# Change in volume per atom and substitution energy of point defects in crystals that contain aluminium

The following table gathers 7 point defects in crystals that contain aluminium, together with their change in volume per atom and substitution energy as calculated at the HSE06 level in the unnamed plane-wave code.

| crystal | crystal structure | defect | change in volume (%) | substitution energy (eV) |
|---|---|---|---|---|
| AlRu | CsCl type | Co-doped, cell of 32 atoms | -0.781 | 0.5 |
| TaNb3Al12 | P2/m | Ge-doped, cell of 32 atoms | -0.024 | 0.7 |
| Al2Ru | I4/mmm | Ge-doped, cell of 48 atoms | 0.036 | 1.4 |
| AlNi | CsCl type | Pt-doped, cell of 32 atoms | 0.640 | 0.4 |
| Zr2Al4C5 | R-3m | B-doped, cell of 33 atoms | 1.360 | 2.7 |
| Al | I4/mmm | Pb-doped, cell of 36 atoms | 2.970 | 1.5 |
| AlB2 | P6/mmm | Sn-doped, cell of 24 atoms | 6.061 | 3.8 |

Of all the crystals here, Sn-doped AlB2 has the highest substitution energy (3.8 eV), while Pt-doped AlNi has the lowest (0.4 eV). Crystals with a larger change in volume per atom tend to have a higher substitution energy as well. Not every pair follows the trend. Compare Pt-doped AlNi and Ge-doped TaNb3Al12: the change in volume per atom is 0.640 % for Pt-doped AlNi and -0.024 % for Ge-doped TaNb3Al12, while the substitution energy is 0.4 eV and 0.7 eV, so here the substitution energy is lower for the crystal whose change in volume per atom is larger. The defect energies are for neutral defects, with atoms exchanged with the pure elements.